Here are the calculated gap between filled and empty levels, substitution energy and maximum atomic spin moment of 9 point defects in crystals that contain phosphorus. Method: r2SCAN, run in VASP.

| crystal | crystal structure | defect | gap between filled and empty levels (eV) | substitution energy (eV) | max. spin moment of an atom (μB) |
|---|---|---|---|---|---|
| BPO4 | I-4 | Cd-doped, cell of 30 atoms | 0.000 | 6.064 | 0.09 |
| MgGeP2 | I-42d | Ag-doped, cell of 40 atoms | 0.000 | 2.219 | 0.12 |
| Al2AsP | R3m | Ge-doped, cell of 28 atoms | 0.174 | 2.322 | 0.14 |
| KPTeH2O3 | Cm | Ge-doped, cell of 32 atoms | 0.000 | 1.639 | 0.16 |
| Cu2WP2Cl2 | – | Ta-doped, sheet, cell of 28 atoms | 0.444 | -1.165 | 0.17 |
| Al5In2As4P3 | R3m | Sn-doped, cell of 42 atoms | 0.000 | 2.745 | 0.20 |
| ZnSnP2 | I-42d | Nb-doped, cell of 32 atoms | 0.016 | 0.389 | 0.63 |
| AlGa4InP6 | P3m1 | Ti-doped, cell of 36 atoms | 0.000 | 0.269 | 0.75 |
| GaIn3P4 | Cm | Ti-doped, cell of 32 atoms | 0.319 | -0.163 | 0.78 |

Crystals with a larger maximum atomic spin moment mostly have a lower substitution energy. The trend fails for Sn-doped Al5In2As4P3 and Ag-doped MgGeP2. Sn-doped Al5In2As4P3 has the larger maximum atomic spin moment of the two, 0.20 μB against 0.12 μB. Still, its substitution energy is higher, at 2.745 eV against 2.219 eV.

A further case is Nb-doped ZnSnP2 against Ta-doped Cu2WP2Cl2. With 0.63 μB, Nb-doped ZnSnP2's maximum atomic spin moment is larger than the 0.17 μB of Ta-doped Cu2WP2Cl2. Even so, Nb-doped ZnSnP2's substitution energy of 0.389 eV is higher than the -1.165 eV of Ta-doped Cu2WP2Cl2. Of the crystals, 3 contain indium. Their mean maximum atomic spin moment is 0.58 μB, against 0.22 μB for the others. Of all crystals here, Ti-doped GaIn3P4 has the largest maximum atomic spin moment (0.78 μB) and Cd-doped BPO4 the smallest maximum atomic spin moment (0.09 μB). The energies refer to neutral defects. Atoms added or removed come from or go to the pure elements.